Table of volume per atom and elastic constant C33 for crystals that contain aluminium

The table lists the volume per atom and elastic constant C33 of 20 crystals that contain aluminium, calculated with PET-OMAD-S in UPET.

| crystal | volume per atom (Å³) | C33 (GPa) |
|---|---|---|
| AlGa3Bi4 (R3m) | 31.8 | 71 |
| AlIn4SbAs4 (I-4) | 28.1 | 74 |
| AlIn4P5 (I-4) | 24.3 | 96 |
| AlGa2As2P (I-4m2) | 21.9 | 103 |
| Al7Si (P4/mmm) | 15.8 | 114 |
| AlCuS2 (I-42d) | 18.0 | 115 |
| AlGa4P5 (I-4m2) | 20.2 | 119 |
| Ga3AlAs4 (R3m) | 22.8 | 130 |
| AlInS3 (R32) | 19.5 | 139 |
| Al6SbAs2P3 (P3m1) | 22.5 | 143 |
| Al2InP3 (P3m1) | 22.0 | 145 |
| NbAlC2 (P6_3mc) | 13.0 | 150 |
| Ti2AlRu (P4/mmm) | 14.9 | 172 |
| AlAg (NiAs type) | 16.1 | 204 |
| YAl2GaN4 (P-42m) | 12.4 | 215 |
| Sc2AlGa2N5 (I-4m2) | 12.3 | 232 |
| TaAl2Ru (I4/mmm) | 15.1 | 276 |
| HfAlWC (P-6m2) | 14.4 | 281 |
| ScAl4GaN6 (P3m1) | 11.2 | 312 |
| ScAl3Ga2N6 (P3m1) | 11.4 | 322 |

Crystals with a higher elastic constant C33 mostly had a smaller volume per atom. This did not hold for Al2InP3 and Al7Si. Al2InP3 had a higher elastic constant C33 (145 GPa, against 114 GPa for Al7Si), and yet its volume per atom was larger: 22.0 Å³ against 15.8 Å³. The tendency also failed for Al6SbAs2P3 and AlCuS2. Here Al6SbAs2P3 was the crystal with the higher elastic constant C33, 143 GPa compared with 115 GPa, and still its volume per atom was larger than that of AlCuS2: 22.5 Å³ against 18.0 Å³. Taken as a group, the 3 crystals that contain scandium averaged 289 GPa in elastic constant C33, the remaining ones 150 GPa. At the top of the range in elastic constant C33 stood ScAl3Ga2N6 with 322 GPa, and at the bottom AlGa3Bi4 with 71 GPa.